Computed minimum direct gaps across crystals with the cubic perovskite structure

The following table gathers 10 crystals with the cubic perovskite structure, together with their minimum direct gaps as calculated at the PBEsol level in Elk 10.4.9. The crystal structures used here had been relaxed beforehand with r2SCAN. Only the mean atomic mass stands apart here, as it is obtained from the formula and not from the calculations.

\begin{tabular}{lrr}
\hline
crystal & mean atomic mass (u) & minimum direct gap (eV) \\
\hline
CsCdCl3 & 70.3 & 2.1 \\
LaLuO3 & 72.4 & 1.5 \\
RbMgF3 & 33.4 & 7.3 \\
CsBaH3 & 54.7 & 2.0 \\
CaTiO3 & 27.2 & 2.3 \\
NaNbO3 & 32.8 & 2.4 \\
LiNbO3 & 29.6 & 2.5 \\
AgNbO3 & 49.8 & 1.6 \\
CsSnI3 & 126.5 & 0.3 \\
BaTiO3 & 46.6 & 1.9 \\
\hline
\end{tabular}

Crystals with a larger minimum direct gap tend to have a lower mean atomic mass. Contrary to this tendency, RbMgF3 has a larger minimum direct gap than CaTiO3 (7.3 eV against 2.3 eV), while its mean atomic mass is higher (33.4 u against 27.2 u). The minimum direct gap ranges from 0.3 eV for CsSnI3 up to 7.3 eV for RbMgF3.